The table lists net spin moments per atom for 14 crystals of space group R-3m, calculated with LDA in FLEUR. Structure relaxation precedes these calculations and uses PBE. The atomic mass column needs no calculation. Each value derives from the formula.

```
crystal,net moment per atom (μB),mean atomic mass (u)
PrCd3,0.00,120
ZrCuN2,0.00,46
NiPt,0.48,127
NiPd,0.49,83
CdNiO2,0.49,51
MgNiO2,0.50,29
Ni4Pd,0.57,68
FeRu,0.65,78
MnCuS2,0.97,46
MnCuTe2,0.98,93
MnCuSe2,0.99,69
MgFeO2,1.00,28
DyAgS2,1.25,84
FeNi,1.52,57
```

The table shows no consistent connection between net spin moment per atom and mean atomic mass. Going down the group, the net spin moment per atom does not change in one direction: MnCuS2 0.97 μB, MnCuSe2 0.99 μB, MnCuTe2 0.98 μB.